The table lists the ionisation energy, electron affinity and band gap of 16 films with (010) faces, all calculated with HSE06@PBE in GPAW 26.7.0. The crystal structures had been relaxed with r2SCAN before these calculations.

| crystal | crystal structure | film | ionisation energy (eV) | electron affinity (eV) | band gap (eV) |
|---|---|---|---|---|---|
| SiGe3(010) | Imm2 | 6.5 Å, H-capped | 4.8 | 3.305 | 1.50 |
| NaNO2(010) | Imm2 | 13.5 Å | 7.6 | 3.710 | 3.85 |
| SnSiO4(010) | Cmmm | 12.9 Å | 8.6 | 5.168 | 3.42 |
| AlBN2(010) | Cm | 6.7 Å | 5.9 | 2.548 | 3.32 |
| PbSO3(010) | P2_1/m | 8.0 Å | 6.8 | 3.128 | 3.65 |
| Ag2SO4(010) | Fddd | 5.7 Å | 7.7 | 4.543 | 3.14 |
| KClO3(010) | P2_1/m | 11.2 Å | 7.8 | 0.903 | 6.90 |
| TaNbO5(010) | P2_1/m | 7.7 Å | 7.7 | 3.290 | 4.40 |
| Nb2O5(010) | Pmmn | 6.4 Å | 7.0 | 3.172 | 3.84 |
| PbSnS2(010) | Amm2 | 6.1 Å | 5.1 | 3.789 | 1.35 |
| Au2O3(010) | Fdd2 | 12.8 Å | 7.5 | 6.208 | 1.28 |
| CaH2(010) | Pnma | 3.5 Å | 6.2 | 1.321 | 4.86 |
| NaHO(010) | P2_1/m | 6.8 Å | 5.6 | 1.314 | 4.30 |
| BaSnS2(010) | P2_1/c | 12.5 Å | 4.3 | 1.656 | 2.65 |
| InAlN2(010) | Cm | 5.0 Å | 6.0 | 4.156 | 1.80 |
| AlIn2As3(010) | Imm2 | 12.6 Å | 5.3 | 3.769 | 1.50 |

The band gap ranges from 1.28 eV for Au2O3(010) to 6.90 eV for KClO3(010). In general, the band gap is smaller where the electron affinity is larger, though not in every case. The tendency does not hold for NaNO2(010) and BaSnS2(010). The electron affinity of NaNO2(010) is larger (3.710 eV against 1.656 eV), but its band gap is larger (3.85 eV against 2.65 eV). NaNO2(010) and AlIn2As3(010) have nearly the same electron affinity, 3.710 eV and 3.769 eV, but clearly different band gaps: 3.85 eV and 1.50 eV.